Below are density, lattice parameter a, bulk modulus and formation energy of 16 crystals of space group Pmm2 that contain arsenic, calculated with SevenNet-l3i5 using SevenNet.

```
crystal,density (g/cm³),a (Å),bulk modulus (GPa),formation energy (eV/atom)
TaWMo2As2P2,10.068,3.290,168.0,-0.49
TaWMo2As4,10.602,3.347,130.6,-0.23
Nb4AsP3,6.725,3.387,180.2,-0.91
TaNb3As2P2,8.178,3.405,184.9,-0.80
TaNb3Sb2As2,8.960,3.570,153.9,-0.35
AlIn5As4N2,5.739,3.889,58.3,-0.09
YSc3AlInAs6,5.173,3.917,75.1,-0.90
Al3Ga3As2P4,3.602,3.949,74.9,-0.50
Al3BSb2As2,4.156,3.981,61.1,-0.08
Al4As3P,3.323,4.006,72.0,-0.54
AlSb3As4,5.684,4.064,34.0,-0.05
Al3GaSb2As2,4.171,4.237,56.4,-0.28
Mg3AsP,2.558,4.284,53.2,-0.58
In3SbAsP,5.165,4.408,44.8,-0.19
Al2In2Sb3As,4.790,4.432,44.7,-0.19
In6Sb3AsP2,5.172,4.461,43.8,-0.16
```

TaNb3As2P2 tops the table in bulk modulus with 184.9 GPa, while AlSb3As4 sits at the bottom with 34.0 GPa. Crystals with a higher bulk modulus mostly have a smaller lattice parameter a. An exception: In3SbAsP has a higher bulk modulus than AlSb3As4 (44.8 GPa, 34.0 GPa), and still its lattice parameter a is larger (4.408 Å, 4.064 Å). Another exception is TaNb3As2P2 against TaWMo2As2P2. The bulk modulus of TaNb3As2P2 is higher, 184.9 GPa against 168.0 GPa, but its lattice parameter a of 3.405 Å is larger than the 3.290 Å of TaWMo2As2P2.